On the band gaps of crystals of space group Amm2

For 15 crystals of space group Amm2, band gaps were calculated with HSE06@PBE in GPAW 26.7.0 and are tabulated below. These calculations use structures relaxed with r2SCAN. Unlike the other columns, the mean atomic mass follows from the formula alone.

\begin{tabular}{lrr}
\hline
crystal & band gap (eV) & mean atomic mass (u) \\
\hline
Ba2TaBiO6 & 1.69 & 76 \\
Si7Ge & 1.05 & 34 \\
NbSn2BiO6 & 3.39 & 64 \\
Zr3HfO8 & 6.18 & 48 \\
SrCa3Zn2N4 & 1.76 & 39 \\
ZrHf3O8 & 6.43 & 63 \\
CaZn3O4 & 2.88 & 38 \\
BaHf2PbO6 & 5.13 & 80 \\
Si7Sn & 0.72 & 39 \\
AlGaIn6S8 & 1.27 & 65 \\
MgCdS2O8 & 5.78 & 27 \\
MgSiSnO5 & 4.18 & 31 \\
K2TaNbO6 & 3.69 & 45 \\
ZnCd3Te3Se & 1.34 & 108 \\
ZrSiPb2O6 & 3.28 & 63 \\
\hline
\end{tabular}

The largest band gap belongs to ZrHf3O8 (6.43 eV), the smallest to Si7Sn (0.72 eV). Sorting by the band gap gives no clear trend in the mean atomic mass.